The change in volume per atom and distance to the site's neighbours of 11 point defects in crystals that contain tantalum were computed at the PET-MAD-S 1.6 level with UPET. The table below collects the results.

```
crystal     crystal structure                                              defect  change in volume (%)  mean distance to neighbours (Å)
TaB2                   P6/mmm  12.5% P, +0.75% biaxial strain in the (0001) plane                  4.88                             1.91
Ta2VN3                    P-6                                              25% Hf                  1.46                             2.18
TaNb4N5                 P-6m2                          Mo-doped, cell of 40 atoms                 −0.37                             2.21
LiTa2AgO6                  R3                          Cd-doped, cell of 40 atoms                 −0.15                             2.23
Ta3CN2                    R32                          Ti-doped, cell of 24 atoms                 −0.81                             2.23
Ta3CrMo2N6               P3m1                                             5.56% O                  0.02                             2.26
TiTa2NbC4                 R3m                          Zr-doped, cell of 32 atoms                  1.62                             2.28
TaNbCN                   P3m1                                            11.1% Se                  3.60                             2.45
TaP                    I4_1md                                            5.56% Nb                  0.14                             2.54
Ta3Al5                 P4/mmm                                               5% Si                 −0.50                             2.83
TaAlRu2                P4/mmm                          Pt-doped, cell of 32 atoms                  0.41                             2.87
```

The largest distance to the site's neighbours was found for Pt-doped TaAlRu2, at 2.87 Å. The smallest distance to the site's neighbours belonged to TaB2 with 12.5% P, at 1.91 Å. Comparing distance to the site's neighbours with change in volume per atom for these crystals gave no clear tendency in either direction.